Here we compare 7 crystals of space group Ia-3. We calculate their formation energy and band gap with PBEsol, using the unnamed plane-wave code. We expect the band gaps from PBEsol to come out smaller than measured band gaps.

| crystal | formation energy (eV/atom) | band gap (eV) |
|---|---|---|
| Hg3P2 | 0.19 | 0.0 |
| Zn3P2 | -0.14 | 0.2 |
| Be3P2 | -0.25 | 0.7 |
| Mg3P2 | -0.66 | 1.5 |
| In2O3 | -1.65 | 1.0 |
| Gd2O3 | -3.54 | 2.8 |
| Y2O3 | -3.66 | 4.1 |

On the whole, the crystals with the larger band gap have the lower formation energy. Compare Mg3P2 and In2O3. The band gap of Mg3P2 is larger, 1.5 eV against 1.0 eV, but its formation energy is higher: -0.66 eV/atom against -1.65 eV/atom.